The effective hole mass and effective electron mass in this table came from rev-vdW-DF2 calculations run in VASP, one for each of the 6 sheets that contain iodine.

| crystal | form | hole mass (mₑ) | electron mass (mₑ) |
|---|---|---|---|
| CdSnI3Br | single layer | 0.83 | 0.434 |
| MgZnI4 | 2 layers | 0.52 | 0.377 |
| Sn2SbS2I3 | single layer | 2.19 | 0.302 |
| PbI2 | 4 layers | 0.92 | 0.246 |
| GeI2 | 4 layers | 3.71 | 0.212 |
| BiIO | single layer | 0.49 | 0.182 |

For effective electron mass, the range ran from 0.182 mₑ for BiIO up to 0.434 mₑ for CdSnI3Br. Knowing the effective hole mass of a crystal in this set told us little about its effective electron mass.